Density of states near the Fermi level and maximum atomic spin moment results for point defects in crystals that contain silicon

The table below lists the density of states near the Fermi level and maximum atomic spin moment of 6 point defects in crystals that contain silicon, calculated with LDA in CP2K 2026.2. The crystal structures had been relaxed with PBE beforehand.

| crystal | crystal structure | defect | DOS within 0.4 eV of the Fermi level (states/eV per atom) | max. spin moment of an atom (μB) |
|---|---|---|---|---|
| CaMnSi | P4/nmm | Ge-doped, cell of 24 atoms | 0.7 | 2.449 |
| CoCu2SiS4 | I-42m | Si-on-Cu antisite, cell of 32 atoms | 0.5 | 1.851 |
| VSiC2 | P3m1 | Al-doped, cell of 36 atoms | 0.5 | 0.536 |
| Cu4SiGeO8 | I-4 | 12.5% N | 0.3 | 0.463 |
| VSi3C4 | P3m1 | B-doped, cell of 32 atoms | 0.3 | 0.175 |
| V2Si3C5 | P3m1 | C-on-Si antisite (site 2 of 3), cell of 40 atoms | 0.4 | 0.000 |

As a rule, where the maximum atomic spin moment was larger, the density of states near the Fermi level was higher too. Against the tendency, Cu4SiGeO8 with 12.5% N shows a larger maximum atomic spin moment than the C-on-Si antisite in V2Si3C5 (0.463 μB vs. 0.000 μB), while its density of states near the Fermi level is lower (0.3 states/eV per atom vs. 0.4 states/eV per atom).